# A table of computed surface energy, mean nearest-neighbour distance and net spin moment per atom for films that contain cobalt

The table lists 11 films that contain cobalt with their surface energy, mean nearest-neighbour distance and net spin moment per atom. We calculated these values with PBEsol, using VASP.

| crystal | crystal structure | film | surface energy (J/m²) | mean nearest-neighbour distance (Å) | net moment per atom (μB) |
|---|---|---|---|---|---|
| Fe3Co(010) | Immm | 7.9 Å | 2.75 | 2.3915 | 2.383 |
| Fe4Co(001) | I4/mmm | 14.1 Å | 3.05 | 2.4062 | 2.373 |
| MnFe2Co(110) | P4mm | 5.9 Å | 2.94 | 2.3657 | 2.152 |
| FeCoNi(110) | I4mm | 6.9 Å | 2.72 | 2.3951 | 1.687 |
| MnCoNiPt(110) | Pmm2 | 4.3 Å | 2.05 | 2.4286 | 1.657 |
| Co3IrRu(110) | I4mm | 3.7 Å | 3.02 | 2.3555 | 1.060 |
| CoNiPd(11-20) | P3m1 | 3.9 Å | 2.24 | 2.3701 | 1.025 |
| AlCo2Rh(110) | Pmmm | 8.4 Å | 1.87 | 2.4890 | 0.797 |
| AlCoNiRu(110) | F-43m | 4.1 Å | 2.25 | 2.4304 | 0.644 |
| CoAg2Sn2(11-20) | P-6m2 | 4.4 Å | 1.01 | 2.6416 | 0.197 |
| TiTaAl3Co(010) | Amm2 | 3.8 Å | 1.85 | 2.4780 | 0.000 |

In most cases, the crystals with a larger net spin moment per atom also have a higher surface energy. Fe3Co(010) and Co3IrRu(110) form an exception. Fe3Co(010) leads in net spin moment per atom, with 2.383 μB against 1.060 μB. Its surface energy is lower nonetheless, with 2.75 J/m² against 3.02 J/m². The trend likewise fails for MnCoNiPt(110) and AlCoNiRu(110). With 1.657 μB against 0.644 μB, MnCoNiPt(110) has the larger net spin moment per atom. The surface energy of MnCoNiPt(110) (2.05 J/m²) is still lower than that of AlCoNiRu(110) (2.25 J/m²).